### Mean nearest-neighbour distance and Debye temperature for crystals of space group Pmc2_1

We calculated the mean nearest-neighbour distance and Debye temperature for 8 crystals of space group Pmc2_1 with SevenNet-l3i5 in SevenNet, and the results are listed below.

| crystal | mean nearest-neighbour distance (Å) | elastic Debye temperature (K) |
|---|---|---|
| BaSrHf2O6 | 2.215 | 470 |
| Zr2S3O | 2.407 | 418 |
| Ni3PdSi4 | 2.315 | 381 |
| Ni2SiGe | 2.321 | 379 |
| Ni3IrSi4 | 2.320 | 363 |
| NbIr2MoSi2 | 2.472 | 318 |
| TaIr2MoSi2 | 2.468 | 285 |
| Na2SrCdSb2 | 3.103 | 150 |

The Debye temperature runs from 150 K for Na2SrCdSb2 up to 470 K for BaSrHf2O6. Crystals with a larger mean nearest-neighbour distance mostly have a lower Debye temperature. Zr2S3O and Ni3IrSi4 go against this. With 2.407 Å, Zr2S3O has the larger mean nearest-neighbour distance (for Ni3IrSi4 it is 2.320 Å), but the Debye temperature of Zr2S3O, 418 K, is higher than that of Ni3IrSi4, 363 K.